Each row is one of 12 crystals that contain titanium. The columns give minimum optical phonon frequency, mean nearest-neighbour distance and density. Every value was calculated with EAM, using LAMMPS 22 Jul 2025.

```
crystal           min. optical phonon at Γ (cm⁻¹)  mean nearest-neighbour distance (Å)  density (g/cm³)
Ti2Al2Cu (R3m)                               63.0                                 2.78             4.32
TiAl2Ag (R3m)                                62.6                                 2.88             5.08
Zr2TiAl (P4/mmm)                             90.9                                 3.04             5.16
Zr2Ti3 (Cm)                                  68.1                                 2.95             5.48
TiTaAl2 (P2/m)                              −63.5                                 2.80             6.70
TiFe3Co2 (Cmmm)                              73.5                                 2.47             7.57
TiCu2Mo (Pmn2_1)                            −76.8                                 2.67             7.72
Ti3Ta2Cu5 (P3m1)                            −26.1                                 2.69             8.93
TiTaMo2 (Imm2)                              116.8                                 2.77            10.54
TiCu4Pt (F-43m)                              51.5                                 2.52            10.79
TiCoPtMo (F-43m)                            150.8                                 2.69            11.00
TiW6 (C2/m)                                  84.7                                 2.72            16.93
```

TiCoPtMo has the highest minimum optical phonon frequency in the table: 150.8 cm⁻¹. TiCu2Mo has the lowest: −76.8 cm⁻¹. Knowing the density of a crystal here says little about its minimum optical phonon frequency. Mean minimum optical phonon frequency: 2.9 cm⁻¹ for the 4 crystals that contain copper, 73.0 cm⁻¹ for all others. Compare TiFe3Co2 and TiCu2Mo. Their densities are 7.57 g/cm³ and 7.72 g/cm³, nearly equal. Their minimum optical phonon frequencies are 73.5 cm⁻¹ and −76.8 cm⁻¹, clearly apart.

Read negative phonon frequencies in the table as imaginary frequencies. Their presence means that the structure is not stable in this form.